**Lattice parameter b and density in crystals of space group P2/m that contain tin from calculations**

This table lists the lattice parameter b and density of 7 crystals of space group P2/m that contain tin. The values were calculated with SevenNet-l3i5 in SevenNet.

\begin{tabular}{lrr}
\hline
crystal & b (Å) & density (g/cm³) \\
\hline
Ge5Sn & 4.161 & 5.22 \\
SiSn3O8 & 3.120 & 6.23 \\
Cu3AuSn4 & 4.243 & 8.77 \\
Pd5PtSn8 & 4.316 & 9.12 \\
Si3SnO8 & 2.825 & 5.07 \\
GeSn3O8 & 3.168 & 6.49 \\
Si2GeSnO8 & 2.878 & 5.50 \\
\hline
\end{tabular}

The lattice parameter b and the density seem to rise together. There may be exceptions to this. Comparing Ge5Sn and SiSn3O8 shows an exception. The lattice parameter b is larger for Ge5Sn (4.161 Å) than for SiSn3O8 (3.120 Å). The density, however, is lower for Ge5Sn (5.22 g/cm³) than for SiSn3O8 (6.23 g/cm³).